# Calculated distance to the site's neighbours, substitution energy and change in volume per atom of tungsten-doped crystals

For 10 tungsten-doped crystals, the distance to the site's neighbours, substitution energy and change in volume per atom were calculated with PET-OMat-S in UPET 0.3.1. The values are collected in the following table.

| crystal | crystal structure | defect | mean distance to neighbours (Å) | substitution energy (eV) | change in volume (%) |
|---|---|---|---|---|---|
| CuSbS2 | Pnma | W-doped, cell of 32 atoms | 2.38 | 2.2 | 0.0 |
| Cu2ZnSnSe4 | I-42m | W-doped, cell of 32 atoms | 2.43 | 2.0 | −1.1 |
| NbC | rock salt | W-doped, cell of 32 atoms | 2.22 | 1.5 | −0.6 |
| HfNbGa4 | Pmmm | W-doped, cell of 36 atoms | 2.95 | 1.4 | −0.3 |
| HfZn2 | cubic Laves | W-doped, cell of 24 atoms | 3.02 | 1.1 | −2.1 |
| Ti2CrN3 | P-3m1 | W-doped, cell of 24 atoms | 2.13 | 0.9 | 1.4 |
| Ti3V2Ge3 | P6_3/mcm | W-doped, cell of 32 atoms | 2.64 | 0.8 | 0.7 |
| TiNbAlC | P-3m1 | W-doped, cell of 32 atoms | 2.11 | 0.7 | −0.5 |
| ZrHfC | Pmn2_1 | W-doped, cell of 24 atoms | 2.17 | 0.7 | −1.9 |
| Re3N | Amm2 | W-doped, +3% biaxial strain in the (11-20) plane, cell of 32 atoms | 2.81 | 0.3 | 0.1 |

Knowing the distance to the site's neighbours of a crystal in this table gives no clear indication of its substitution energy. Only neutral defects are considered, and their energies assume atoms exchanged with the pure elements.